The table lists the density of states near the Fermi level, change in volume per atom and distance to the site's neighbours of 9 zinc-doped crystals. All values were calculated with PBEsol in the unnamed plane-wave code.

```
crystal     crystal structure                      defect  DOS within 0.4 eV of the Fermi level (states/eV per atom)  change in volume (%)  mean distance to neighbours (Å)
TiTaAl2                P4/mmm  Zn-doped, cell of 32 atoms                                                      0.627                 −0.32                            2.822
W                         bcc  Zn-doped, cell of 32 atoms                                                      0.445                 −0.35                            2.750
LaCuO3                   R-3c  Zn-doped, cell of 40 atoms                                                      0.259                  0.61                            2.007
ThAl2             cubic Laves  Zn-doped, cell of 24 atoms                                                      0.843                 −0.43                            2.794
Al2NiO4                spinel  Zn-doped, cell of 56 atoms                                                      0.396                  0.58                            2.073
CdSe                rock salt  Zn-doped, cell of 32 atoms                                                      0.318                 −0.17                            2.766
InCu3O2                  R-3m  Zn-doped, cell of 24 atoms                                                      0.179                 −0.48                            1.974
AlIn2AsN2                  Pm  Zn-doped, cell of 24 atoms                                                      0.085                  0.14                            2.171
Co3Ni2Si10               C2/m  Zn-doped, cell of 45 atoms                                                      0.247                  0.47                            2.405
```

At the top of the range in distance to the site's neighbours stands Zn-doped TiTaAl2, with 2.822 Å. At the bottom stands Zn-doped InCu3O2, with 1.974 Å. As a tendency, the distance to the site's neighbours is larger in crystals whose density of states near the Fermi level is higher. This does not hold for every pair.

The tendency fails for Zn-doped LaCuO3 and Zn-doped AlIn2AsN2. Of the two, Zn-doped LaCuO3 has the higher density of states near the Fermi level, with 0.259 states/eV per atom against 0.085 states/eV per atom. But the distance to the site's neighbours of Zn-doped LaCuO3 is smaller: 2.007 Å against 2.171 Å. The 3 crystals that contain oxygen have a mean distance to the site's neighbours of 2.018 Å. For the others, the mean is 2.618 Å.